### Crystals of three elements, Young's modulus and density

This entry lists 7 crystals of three elements together with their Young's modulus and density, which I obtained from LDA calculations in the unnamed code.

```
crystal   structure  Young's modulus (GPa)  density (g/cm³)
HfTa2C3        Immm                 569.63           14.381
PdAsP            Cc                 142.10            6.738
SiGeSn2        Pmm2                  83.59            5.217
NiAuSn8        C222                  71.72            8.754
In4Bi3Sb      P-43m                  41.48            6.988
Na2BrCl        R-3m                  40.22            3.006
KNaGa3       I4/mmm                  39.40            3.776
```

The Young's modulus ranges from 39.40 GPa for KNaGa3 to 569.63 GPa for HfTa2C3. I see the density and the Young's modulus rising together in most cases: a crystal with a higher density usually has a higher Young's modulus. NiAuSn8 does not fit this: its density is higher than that of PdAsP (8.754 g/cm³ against 6.738 g/cm³), yet its Young's modulus is lower (71.72 GPa against 142.10 GPa).